Below are 11 crystals of two elements. The columns give their maximum zone-centre phonon frequencies without LO shift. These values come from SevenNet-0 calculations in SevenNet. The column for mean atomic mass needs no calculation. It follows directly from the formula.

| crystal | mean atomic mass (u) | max. phonon at Γ, no LO shift (cm⁻¹) |
|---|---|---|
| In6Se7 (P2_1/m) | 95.5 | 205.9 |
| CoCu (R-3m) | 61.2 | 250.8 |
| Ir3Ru7 (P-6m2) | 128.4 | 233.1 |
| Si5Sn3 (R3m) | 62.1 | 414.1 |
| Si3Ge (Pmn2_1) | 39.2 | 387.1 |
| CrRh3 (Cu3Au type) | 90.2 | 218.1 |
| TiNb7 (P2/m) | 87.3 | 154.4 |
| CrSi2 (P6_222) | 36.1 | 356.4 |
| Ga3Co2 (P-4c2) | 65.4 | 301.4 |
| BaSi2 (P4_332) | 64.5 | 263.6 |
| SiGe3 (R3m) | 61.5 | 317.4 |

Crystals with a higher maximum zone-centre phonon frequency without LO shift mostly have a lower mean atomic mass. This is a tendency, not a strict rule. Ir3Ru7 and TiNb7 go against this tendency. Ir3Ru7 has the higher maximum zone-centre phonon frequency without LO shift, 233.1 cm⁻¹ against 154.4 cm⁻¹. Yet its mean atomic mass is higher, 128.4 u against 87.3 u.